Included here are 11 crystals of space group P-4m2, each with its shear modulus, formation energy and transverse speed of sound. The calculations were carried out in UPET at the PET-OMAD-S level.

| crystal | shear modulus (GPa) | formation energy (eV/atom) | transverse speed of sound (km/s) |
|---|---|---|---|
| LuMgAlC2 | 87.03 | 0.1423 | 3.93 |
| Si7Ge8Sn | 40.82 | 0.0307 | 3.11 |
| Al3InAs2N2 | 39.09 | -0.5414 | 2.88 |
| NbAl2W5 | 115.98 | -0.0635 | 2.85 |
| La2Pd3Pt3 | 91.05 | -0.6896 | 2.57 |
| Al3InSb2As2 | 28.79 | -0.2013 | 2.53 |
| GaInSb2 | 22.72 | -0.0866 | 2.01 |
| SiPb2C | 28.26 | 1.1010 | 1.88 |
| HgCdSe2 | 14.73 | -0.3789 | 1.46 |
| CsKMgTe2 | 7.39 | -0.7233 | 1.42 |
| NaAgHgTe2 | 12.29 | -0.2553 | 1.37 |

On the whole, transverse speed of sound and shear modulus rise together: where the transverse speed of sound is higher, the shear modulus tends to be higher as well. One counter-example is LuMgAlC2, whose transverse speed of sound of 3.93 km/s is higher than the 2.85 km/s of NbAl2W5. Even so, its shear modulus is lower, at 87.03 GPa compared with 115.98 GPa.